### Crystals that contain selenium: mean nearest-neighbour distance and band gap

The table below gives the mean nearest-neighbour distance and band gap of 14 crystals that contain selenium, which I calculated with optB88-vdW in VASP 6.6.1.

| crystal | structure | mean nearest-neighbour distance (Å) | band gap (eV) |
|---|---|---|---|
| AgSe2N | Imm2 | 1.9125 | 0.0 |
| ZrSe2 | fluorite | 2.8587 | 0.0 |
| SnSeS | P6_3mc | 2.7441 | 0.0 |
| ScCuSeO | Pmm2 | 2.1530 | 0.2 |
| BiSeS | C2/m | 2.5664 | 0.7 |
| GeBiSbSe4 | I-4m2 | 2.8651 | 0.0 |
| NaLuSe2 | R-3m | 2.8697 | 1.9 |
| NiSe2 | Pnnm | 2.4557 | 0.0 |
| ZrSeO | P2_13 | 2.3115 | 2.0 |
| GaAuSe2 | P3m1 | 2.5133 | 0.0 |
| Mg4TeSe3 | P-43m | 2.6213 | 2.1 |
| Hg3Te2Se | P3m1 | 2.7902 | 0.0 |
| AlWSe2S2 | Cmmm | 2.4091 | 0.0 |
| Se2C | Cmce | 1.7129 | 1.7 |

I see no clear relation between mean nearest-neighbour distance and band gap in this table. With mean nearest-neighbour distance values of 2.8587 Å and 2.8697 Å, ZrSe2 and NaLuSe2 are almost equal in this respect, yet their band gap differs clearly: 0.0 eV against 1.9 eV.